**Table of volume per atom and density for crystals of space group Cmcm**

For 7 crystals of space group Cmcm we computed the volume per atom and density at the PET-MAD-S 1.6 level in UPET. The results are given in the following table. Unlike the other columns, the mean atomic mass is simply worked out from the formula.

\begin{tabular}{lrrr}
\hline
crystal & mean atomic mass (u) & volume per atom (Å³) & density (g/cm³) \\
\hline
Hf3N2O3 & 76.44 & 13.973 & 9.08 \\
Sn2IF3 & 70.22 & 22.927 & 5.09 \\
Ca2AuP & 77.03 & 26.296 & 4.86 \\
Al2GaAs3 & 58.08 & 22.085 & 4.37 \\
CsY2CuS4 & 62.81 & 24.349 & 4.28 \\
RbY2CuS4 & 56.88 & 23.480 & 4.02 \\
KY2CuS4 & 51.09 & 22.832 & 3.72 \\
\hline
\end{tabular}

On the whole, the mean atomic mass goes up with the density: where the density is higher, the mean atomic mass is mostly higher too. The trend does not hold for Hf3N2O3 and Ca2AuP. The density is 9.08 g/cm³ for Hf3N2O3 and 4.86 g/cm³ for Ca2AuP, while the mean atomic mass is 76.44 u for Hf3N2O3, which is lower than the 77.03 u of Ca2AuP. A volume per atom of 26.296 Å³, against 13.973 Å³ for Hf3N2O3, is what makes Ca2AuP the less dense crystal, despite its heavier atoms. The mean density is 4.01 g/cm³ for the group of 3 crystals that contain sulfur, against 5.85 g/cm³ outside that group. The series KY2CuS4 3.72 g/cm³, RbY2CuS4 4.02 g/cm³, CsY2CuS4 4.28 g/cm³ differs in one element only, taken further down the same group each time. The density goes up at each step. The density is highest for Hf3N2O3 (9.08 g/cm³) and lowest for KY2CuS4 (3.72 g/cm³).